Each row of the table is one of 10 tin-doped crystals. The columns hold substitution energy, distance to the site's neighbours and change in volume per atom, and these were computed in VASP 6.6.1 with PBE+D3(BJ).

<table>
<tr><th>crystal</th><th>crystal structure</th><th>defect</th><th>substitution energy (eV)</th><th>mean distance to neighbours (Å)</th><th>change in volume (%)</th></tr>
<tr><td>ZrSe2</td><td>CdI2 type</td><td>Sn-doped, cell of 27 atoms</td><td>3.5</td><td>2.739</td><td>0.7</td></tr>
<tr><td>LiTi3S6</td><td>P-3m1</td><td>Sn-doped, cell of 30 atoms</td><td>3.7</td><td>2.575</td><td>3.7</td></tr>
<tr><td>TaBiS4</td><td>P-6m2</td><td>Sn-doped, cell of 24 atoms</td><td>-1.0</td><td>2.580</td><td>-1.8</td></tr>
<tr><td>GaIn3S4</td><td>P3m1</td><td>Sn-doped, cell of 32 atoms</td><td>1.2</td><td>2.669</td><td>0.8</td></tr>
<tr><td>Sb4Te3Se3</td><td>P-1</td><td>Sn-doped, cell of 30 atoms</td><td>-0.3</td><td>3.011</td><td>-0.7</td></tr>
<tr><td>Bi5SbSe6</td><td>P3m1</td><td>Sn-doped, cell of 36 atoms</td><td>-0.2</td><td>2.987</td><td>-0.7</td></tr>
<tr><td>Pt3Se4S2</td><td>P-3m1</td><td>Sn-doped, cell of 36 atoms</td><td>0.1</td><td>2.669</td><td>2.4</td></tr>
<tr><td>Al3Ga5Se8</td><td>P3m1</td><td>Sn-doped, cell of 48 atoms</td><td>1.7</td><td>2.702</td><td>0.5</td></tr>
<tr><td>LiInI2Br2</td><td>P2/m</td><td>Sn-doped, cell of 24 atoms</td><td>0.6</td><td>2.925</td><td>0.1</td></tr>
<tr><td>AlBPN</td><td>P-6m2</td><td>Sn-doped, cell of 36 atoms</td><td>2.5</td><td>1.995</td><td>0.5</td></tr>
</table>

On the whole, a higher substitution energy goes with a larger change in volume per atom in this table. A few crystals may not follow this. The tendency does not hold everywhere. Take Sn-doped AlBPN and Sn-doped Pt3Se4S2. The substitution energy of Sn-doped AlBPN is 2.5 eV and that of Sn-doped Pt3Se4S2 is 0.1 eV, so Sn-doped AlBPN has the higher substitution energy. Even so, the change in volume per atom of Sn-doped AlBPN is smaller than that of Sn-doped Pt3Se4S2, 0.5 % compared with 2.4 %. The substitution energy is highest for Sn-doped LiTi3S6 (3.7 eV) and lowest for Sn-doped TaBiS4 (-1.0 eV). All defects here carry no charge, and their energies refer to atoms exchanged with the pure elements.